Using VASP at the revTPSS level, we obtained the minimum direct gaps of 10 crystals of space group Pm, as listed below. Structural relaxation had been carried out beforehand with r2SCAN. Mean atomic masses were taken from the formulas and are not results of the calculations.

| crystal | mean atomic mass (u) | minimum direct gap (eV) |
|---|---|---|
| Al3Ga2InN6 | 34.94 | 1.8 |
| SiGe5N8 | 35.95 | 2.6 |
| Nb2VSbO10 | 37.04 | 1.3 |
| Mg3Zn5S8 | 41.02 | 2.6 |
| Al3Ga2InP6 | 43.42 | 1.5 |
| AlIn3N4 | 53.43 | 0.3 |
| ScIn3N4 | 55.68 | 0.6 |
| Al3Ga2InAs6 | 65.40 | 1.1 |
| AlIn7AsP7 | 70.15 | 0.7 |
| Al3Ga2InSb6 | 88.81 | 0.6 |

Down the group, the minimum direct gap decreases monotonically (Al3Ga2InN6 1.8 eV, Al3Ga2InP6 1.5 eV, Al3Ga2InAs6 1.1 eV, Al3Ga2InSb6 0.6 eV). A higher mean atomic mass mostly goes together with a smaller minimum direct gap. One departure from this trend involves AlIn7AsP7 and AlIn3N4: although the mean atomic mass of AlIn7AsP7 is higher (70.15 u versus 53.43 u), its minimum direct gap, 0.7 eV, is larger than that of AlIn3N4, 0.3 eV.

Whether each of these crystals can actually be made is not established by such calculations. Some are known only on paper.